### Bismuth-doped crystals, calculated substitution energy, maximum atomic spin moment and maximum gap near the Fermi level

Using SIESTA 5.4.2 with PBE, we computed the substitution energy, maximum atomic spin moment and maximum gap near the Fermi level of 9 bismuth-doped crystals. The table gives the values.

| crystal | crystal structure | defect | substitution energy (eV) | max. spin moment of an atom (μB) | max. gap near the Fermi level (eV) |
|---|---|---|---|---|---|
| TiSi2O6 | C222 | Bi-doped, cell of 36 atoms | 8.444 | 0.2 | 2.856 |
| CoCl2 | I-42d | Bi-doped, cell of 30 atoms | 0.339 | 2.4 | 0.628 |
| MgMn2Te3 | P-3m1 | Bi-doped, cell of 36 atoms | 1.087 | 4.3 | 0.415 |
| SiO2 | P6_322 | Bi-doped, cell of 36 atoms | 6.897 | 0.2 | 4.382 |
| CaLa2SnO6 | R-3 | Bi-doped, cell of 40 atoms | 2.883 | 0.2 | 1.847 |
| Mg2TeS | Cm | Bi-doped, +2.4% biaxial strain in the (11-20) plane, cell of 32 atoms | 2.498 | 0.5 | 0.309 |
| CdPtF6 | R-3 | Bi-doped, cell of 32 atoms | -2.478 | 0.2 | 1.797 |
| ZrHfSi2O8 | I-4m2 | Bi-doped, cell of 36 atoms | 8.851 | 0.3 | 2.575 |
| CdZnS2 | P-4m2 | Bi-doped, −1.5% biaxial strain in the (001) plane, cell of 32 atoms | 2.682 | 0.4 | 1.511 |

- Of the crystals in the table, Bi-doped SiO2 had the largest maximum gap near the Fermi level (4.382 eV) and Bi-doped Mg2TeS the smallest maximum gap near the Fermi level (0.309 eV).
- As a tendency, a larger maximum atomic spin moment went with a smaller maximum gap near the Fermi level in this table.
- Bi-doped ZrHfSi2O8 and Bi-doped CdPtF6 went against the tendency. The maximum atomic spin moment was larger for Bi-doped ZrHfSi2O8 (0.3 μB) than for Bi-doped CdPtF6 (0.2 μB), while the maximum gap near the Fermi level of Bi-doped ZrHfSi2O8 (2.575 eV) was larger than that of Bi-doped CdPtF6 (1.797 eV).
- Averaged over the 3 crystals that contain silicon, the maximum gap near the Fermi level was 3.271 eV. For the remaining crystals the mean was 1.085 eV.

The defects were neutral, and their energies are for atoms exchanged with the pure elements.